The table below contains 8 films that contain sulfur, together with their ionisation energy, minimum direct gap and electron affinity as calculated in SIESTA 5.4.2 with vdW-DF-cx. All calculations use crystal structures that had previously been relaxed with PBE.

```
crystal            crystal structure                    film  ionisation energy (eV)  minimum direct gap (eV)  electron affinity (eV)
Mg4ZnS5(100)                    C2/m                  10.6 Å                    4.81                      1.3                    3.53
ZnBe3Te2S2(11-20)                R3m                   9.6 Å                    5.50                      2.2                    3.67
AgPS3(110)                      C2/m                  11.3 Å                    5.60                      1.7                    4.07
Cd5Se2S3(010)                     Cm                   8.5 Å                    5.85                      1.7                    4.18
Zn2CdHgS4(11-20)                P3m1                   8.0 Å                    5.85                      1.9                    3.96
CdHgSeS(11-20)                  P3m1                   6.5 Å                    5.86                      1.7                    4.20
In4SeS5(100)                      C2                  14.6 Å                    5.92                      0.5                    5.41
Zr5S2O8(001)                       –  14 Å, S at the surface                    6.63                      2.1                    4.58
```

The table shows a tendency for the electron affinity to be larger in crystals whose ionisation energy is higher. One exception concerns Zn2CdHgS4(11-20) and AgPS3(110). The ionisation energy is higher for Zn2CdHgS4(11-20) (5.85 eV) than for AgPS3(110) (5.60 eV), while the electron affinity of Zn2CdHgS4(11-20), at 3.96 eV, is smaller than that of AgPS3(110), at 4.07 eV. The electron affinity is largest for In4SeS5(100), at 5.41 eV, and smallest for Mg4ZnS5(100), at 3.53 eV.